Listed here are densities of states near the Fermi level for 7 crystals of space group P4/mmm. They were obtained from calculations with VASP at the r2SCAN level. The calculations were performed on structures previously relaxed with LDA. The mean atomic mass is not a calculated quantity. It follows directly from the chemical formula.

```
crystal    DOS within 0.2 eV of the Fermi level (states/eV per atom)  mean atomic mass (u)
LuTi2BiO6                                                       0.60                 57.57
MnFeNi6                                                         0.45                 57.87
Mg4Sb2Se                                                        0.36                 59.96
TiZn6W                                                          0.32                 78.00
Mg4Bi2Se                                                        0.35                 84.88
CsHg4As3                                                        0.33                145.00
CsPb4As3                                                        0.27                148.31
```

There is a tendency for the mean atomic mass to be lower in crystals whose density of states near the Fermi level is higher, with some exceptions. A counterexample is Mg4Bi2Se against TiZn6W: its density of states near the Fermi level is higher (0.35 states/eV per atom against 0.32 states/eV per atom), but its mean atomic mass of 84.88 u is higher than the 78.00 u of TiZn6W. The highest density of states near the Fermi level in the table belongs to LuTi2BiO6 (0.60 states/eV per atom), the lowest to CsPb4As3 (0.27 states/eV per atom).